Calculated densities of states near the Fermi level for 8 crystals of space group P-3m1. Method PBE, program FLEUR. Crystal structures were relaxed with PBE+D3(BJ) before these calculations. Mean atomic mass: taken from the formula, not computed.

<table>
<tr><th>crystal</th><th>DOS within 0.2 eV of the Fermi level (states/eV per atom)</th><th>mean atomic mass (u)</th></tr>
<tr><td>TiTaTe4</td><td>0.59</td><td>123.20</td></tr>
<tr><td>NbSeS</td><td>0.89</td><td>67.98</td></tr>
<tr><td>Al2Te3</td><td>0.34</td><td>87.35</td></tr>
<tr><td>Nb2CS2</td><td>0.27</td><td>52.39</td></tr>
<tr><td>HfSnTe4</td><td>0.35</td><td>134.60</td></tr>
<tr><td>Hf3Te2Se4</td><td>0.21</td><td>122.95</td></tr>
<tr><td>ReSeS</td><td>0.63</td><td>99.08</td></tr>
<tr><td>Sn3Te2Se4</td><td>0.27</td><td>103.02</td></tr>
</table>

The highest density of states near the Fermi level belongs to NbSeS (0.89 states/eV per atom) and the lowest to Hf3Te2Se4 (0.21 states/eV per atom). Mean atomic mass versus density of states near the Fermi level: no discernible pattern. 3 crystals contain sulfur. Their mean density of states near the Fermi level is 0.60 states/eV per atom, against 0.35 states/eV per atom for the rest.